The minimum optical phonon frequency, maximum zone-centre phonon frequency without LO shift and mean nearest-neighbour distance shown in the table for 12 crystals that contain germanium are not measured but computed, using PET-OMat-S as implemented in UPET 0.3.1.

| crystal | min. optical phonon at Γ (cm⁻¹) | max. phonon at Γ, no LO shift (cm⁻¹) | mean nearest-neighbour distance (Å) |
|---|---|---|---|
| ScGaGeSe4 (I-4m2) | −62 | 244 | 2.6708 |
| Si7Ge3SnC5 (Pm) | 46 | 752 | 2.0273 |
| VMoGe4 (Pmc2_1) | 95 | 316 | 2.5942 |
| YNi2Ge2 (I4/mmm) | 77 | 258 | 2.5104 |
| Pt4Si3Ge (Cm) | −31 | 395 | 2.4426 |
| GeSb2Te2Se2 (I-4m2) | −111 | 137 | 2.8966 |
| HfGeO3 (cubic perovskite) | −226 | 609 | 2.2182 |
| NiPtGe (P6_3/mmc) | 14 | 240 | 2.5392 |
| Ge2Pb3Se5 (R-3m) | −65 | 166 | 2.9596 |
| SiGe11 (Cm) | 55 | 367 | 2.4717 |
| Th3Ge2 (P4/mbm) | 63 | 172 | 2.9779 |
| GdCr2Ge2 (I4/mmm) | −61 | 291 | 2.5823 |

For this set of crystals, the maximum zone-centre phonon frequency without LO shift and the minimum optical phonon frequency vary largely independently of one another. VMoGe4 stands out with a minimum optical phonon frequency of 95 cm⁻¹, the highest in the table, while the minimum optical phonon frequency of HfGeO3, at −226 cm⁻¹, is the lowest. Negative entries in this table of phonon frequencies stand for imaginary frequencies, and their presence shows that the structure is not stable in this form.